### Formation energy, net spin moment per atom, volume per atom and density of states near the Fermi level for a set of crystals of space group Imma

Using r2SCAN in VASP, we obtained the formation energy, net spin moment per atom, volume per atom and density of states near the Fermi level of 7 crystals of space group Imma. The table shows them.

\begin{tabular}{lrrrr}
\hline
crystal & formation energy (eV/atom) & net moment per atom (μB) & volume per atom (Å³) & DOS within 0.2 eV of the Fermi level (states/eV per atom) \\
\hline
MnRu & -0.03 & 1.82 & 13.754 & 0.710 \\
YFeCo & -0.10 & 1.03 & 16.087 & 0.503 \\
AlCuRu & -0.17 & 0.31 & 12.907 & 0.530 \\
ZrFeCo & -0.23 & 0.92 & 14.407 & 0.801 \\
ScFeCo & -0.29 & 1.02 & 14.232 & 0.515 \\
NiBiO3 & -1.16 & 0.20 & 11.164 & 0.185 \\
SrRuO3 & -2.09 & 0.40 & 12.192 & 0.242 \\
\hline
\end{tabular}

For net spin moment per atom, MnRu stands at the top with 1.82 μB. NiBiO3 stands at the bottom with 0.20 μB. The net spin moment per atom largely follows the volume per atom. Crystals with a larger volume per atom mostly show a larger net spin moment per atom. ZrFeCo and MnRu go against this trend. The volume per atom of ZrFeCo is larger (14.407 Å³ against 13.754 Å³). Yet its net spin moment per atom is smaller: 0.92 μB against 1.82 μB.